Using SCAN+rVV10 in VASP, I worked out the minimum direct gap and volume per atom for 15 crystals that contain tellurium, and these calculated values make up the table below.

```
crystal	structure	minimum direct gap (eV)	volume per atom (Å³)
Bi2Te3	R-3m	0.3	34.236
ScRhTe	half-Heusler	0.5	20.114
Te2C	Cmce	0.8	33.043
Te2C	Pbcn	0.9	33.864
Sn4TeS7	P3m1	1.1	24.485
ZnCd2Te3	Imm2	1.1	32.084
Te2C	rutile	1.2	35.515
Te2C	Pa-3	1.4	34.917
Mg2ZnCdTe4	P3m1	1.5	32.317
ZnTe	zinc blende	1.7	27.792
SiTe2	I-42d	1.7	33.336
BeTe	P-3m1	2.9	23.635
Mg2TeSe	I-42d	3.0	29.378
MgTe	P4_2/mnm	3.0	34.697
TeO2	P4_12_12	3.3	14.438
```

The minimum direct gap and the volume per atom do not appear to be related in any obvious way here. Averaged over the 4 crystals that contain carbon, the volume per atom is 34.335 Å³, compared with 27.865 Å³ for the rest.